Volume per atom, density and band gap of crystals of space group C2/c

I calculated the volume per atom, density and band gap of 11 crystals of space group C2/c with LDA, running Quantum ESPRESSO 7.5, and set out the values in the table below.

```json
[
  {"crystal": "Ni4B3", "volume per atom (Å³)": 8.07, "density (g/cm³)": 7.9, "band gap (eV)": 0.0},
  {"crystal": "CaMgSi2O6", "volume per atom (Å³)": 10.59, "density (g/cm³)": 3.4, "band gap (eV)": 5.3},
  {"crystal": "YNbO4", "volume per atom (Å³)": 11.74, "density (g/cm³)": 5.8, "band gap (eV)": 3.5},
  {"crystal": "CaCdSi2O6", "volume per atom (Å³)": 11.74, "density (g/cm³)": 4.3, "band gap (eV)": 3.6},
  {"crystal": "CoRu2", "volume per atom (Å³)": 11.99, "density (g/cm³)": 12.1, "band gap (eV)": 0.0},
  {"crystal": "RhRu2", "volume per atom (Å³)": 13.13, "density (g/cm³)": 12.9, "band gap (eV)": 0.0},
  {"crystal": "LaNbO4", "volume per atom (Å³)": 13.20, "density (g/cm³)": 6.2, "band gap (eV)": 3.5},
  {"crystal": "IrRu2", "volume per atom (Å³)": 13.33, "density (g/cm³)": 16.4, "band gap (eV)": 0.0},
  {"crystal": "PdAs2", "volume per atom (Å³)": 18.91, "density (g/cm³)": 7.5, "band gap (eV)": 0.3},
  {"crystal": "BaS2", "volume per atom (Å³)": 27.50, "density (g/cm³)": 4.1, "band gap (eV)": 1.4},
  {"crystal": "BaSe2", "volume per atom (Å³)": 30.93, "density (g/cm³)": 5.3, "band gap (eV)": 0.5}
]
```

By and large, band gap and density run against each other in this table. Consider LaNbO4 and BaSe2. The band gap is 3.5 eV for LaNbO4 and 0.5 eV for BaSe2, so LaNbO4 has the larger band gap. Its density, however, is higher: 6.2 g/cm³, as against 5.3 g/cm³. Averaged over the 4 crystals that contain oxygen, the band gap is 4.0 eV. For the remaining crystals the mean is 0.3 eV.

The band gaps reported here come from LDA, which usually underestimates them compared with measurement. LDA usually gives volumes slightly smaller than measured, and so densities slightly too high.